Covered here: 10 crystals that contain oxygen, each with its maximum zone-centre phonon frequency without LO shift, entropy at 298 K and transverse speed of sound as calculated by r2SCAN in VASP.

| crystal | max. phonon at Γ, no LO shift (cm⁻¹) | entropy at 298 K (J/(K·mol of atoms)) | transverse speed of sound (km/s) |
|---|---|---|---|
| CdSO4 (Cmcm) | 1199 | 20.36 | 2.600 |
| ScVO4 (Cmcm) | 954 | 17.38 | 3.902 |
| HfSi2SnO8 (Cmmm) | 876 | 14.00 | 4.625 |
| TiO2 (C2/m) | 852 | 16.36 | 4.287 |
| Al2O3 (C2/m) | 848 | 11.20 | 5.646 |
| NbGaO4 (P2/c) | 827 | 16.52 | 3.765 |
| Ba2TiNbO6 (Fm-3m) | 709 | 21.11 | 4.094 |
| SnO2 (Pa-3) | 656 | 17.46 | 3.913 |
| SrAgO2 (P4/mmm) | 560 | 28.66 | 2.904 |
| Sr2CuO3 (Immm) | 528 | 24.43 | 3.337 |

At 5.646 km/s, the transverse speed of sound of Al2O3 is the highest listed. CdSO4 sits at the other end with 2.600 km/s. Sorting by entropy at 298 K shows a tendency: the higher the entropy at 298 K, the lower the transverse speed of sound, with some departures.

Consider Ba2TiNbO6 and NbGaO4. Although the entropy at 298 K of Ba2TiNbO6 is higher (21.11 J/(K·mol of atoms) against 16.52 J/(K·mol of atoms)), its transverse speed of sound is higher: 4.094 km/s against 3.765 km/s. Also against the trend: Sr2CuO3 has a higher entropy at 298 K than CdSO4 (24.43 J/(K·mol of atoms) vs. 20.36 J/(K·mol of atoms)) but a higher transverse speed of sound (3.337 km/s vs. 2.600 km/s).